# Summary of mean nearest-neighbour distance and formation energy for crystals of space group P6_3/mmc that contain iodine

Calculations with PET-OMat-S in UPET gave the mean nearest-neighbour distance and formation energy listed here for 9 crystals of space group P6_3/mmc that contain iodine.

| crystal | mean nearest-neighbour distance (Å) | formation energy (eV/atom) |
|---|---|---|
| VHI | 2.1047 | 0.075 |
| Pr2Co2I | 2.8143 | −0.609 |
| Pr2Ni2I | 2.8386 | −0.723 |
| La2Ru2I | 2.9682 | −0.639 |
| La2Ir2I | 2.9853 | −1.049 |
| La2Al2I | 3.0019 | −0.847 |
| CsCuI3 | 3.0673 | −0.766 |
| CsMnI3 | 3.1719 | −1.050 |
| CsMgI3 | 3.1979 | −1.404 |

The mean nearest-neighbour distance ranged from 2.1047 Å for VHI to 3.1979 Å for CsMgI3. As a tendency, crystals with a higher formation energy showed a smaller mean nearest-neighbour distance. A counterexample was CsCuI3 compared with La2Ir2I. Its formation energy of −0.766 eV/atom exceeded the −1.049 eV/atom of La2Ir2I, but its mean nearest-neighbour distance of 3.0673 Å was larger than the 2.9853 Å of La2Ir2I.